This table holds the calculated formation energy, minimum optical phonon frequency and density of 14 crystals that contain tin. The calculations were done in SIESTA 5.4.2 at the revPBE level. No calculation is involved in the mean atomic mass. It is fixed by the formula.

\begin{tabular}{lrrrr}
\hline
crystal & formation energy (eV/atom) & min. optical phonon at Γ (cm⁻¹) & mean atomic mass (u) & density (g/cm³) \\
\hline
ZrSnPb2O6 (P4/mmm) & -1.754 & -106.23 & 72.0 & 8.1 \\
Sn3N4 (P6\_3/m) & 0.420 & -82.27 & 58.9 & 5.5 \\
AgPdSn8 (C222) & -0.054 & 28.18 & 116.4 & 7.2 \\
CuPdSn8 (C222) & -0.051 & 38.20 & 112.0 & 7.2 \\
CdSnSeS (Pmm2) & -0.405 & 39.49 & 85.5 & 4.2 \\
MgSnAs2 (P3m1) & -0.263 & 55.25 & 73.2 & 4.1 \\
Cu2ZnSnS4 (I-4) & -0.415 & 68.21 & 54.9 & 4.3 \\
GeSnO4 (Cmmm) & -1.372 & 68.33 & 42.6 & 6.1 \\
MgSnP2 (P3m1) & -0.243 & 75.20 & 51.2 & 3.2 \\
ZnSnN2 (P3m1) & 0.141 & 81.25 & 53.0 & 6.0 \\
SnSiO3 (cubic perovskite) & -1.550 & 83.66 & 39.0 & 6.2 \\
Y2AlSi2Sn (C2/m) & -0.519 & 95.67 & 63.3 & 4.9 \\
SnSiO4 (Cmmm) & -1.706 & 118.86 & 35.1 & 5.5 \\
MgSnN2 (P3m1) & -0.211 & 130.26 & 42.8 & 4.7 \\
\hline
\end{tabular}

- In most cases, the crystal with the higher mean atomic mass has the lower minimum optical phonon frequency.
- This does not hold for Y2AlSi2Sn and GeSnO4. The mean atomic mass of Y2AlSi2Sn is higher (63.3 u against 42.6 u), but its minimum optical phonon frequency of 95.67 cm⁻¹ is higher than the 68.33 cm⁻¹ of GeSnO4.
- Among the entries, 3 crystals contain silicon. Their minimum optical phonon frequency averages 99.40 cm⁻¹, and that of the other crystals 35.99 cm⁻¹.
- Of all crystals here, ZrSnPb2O6 comes out with the lowest minimum optical phonon frequency, -106.23 cm⁻¹. At the other end is MgSnN2, with 130.26 cm⁻¹.
- Each step down the group in MgSnN2 130.26 cm⁻¹, MgSnP2 75.20 cm⁻¹, MgSnAs2 55.25 cm⁻¹ gives a smaller value of the minimum optical phonon frequency.

In this table, imaginary phonon frequencies are listed as negative values. If you see one, the structure is not stable in the form it was computed in.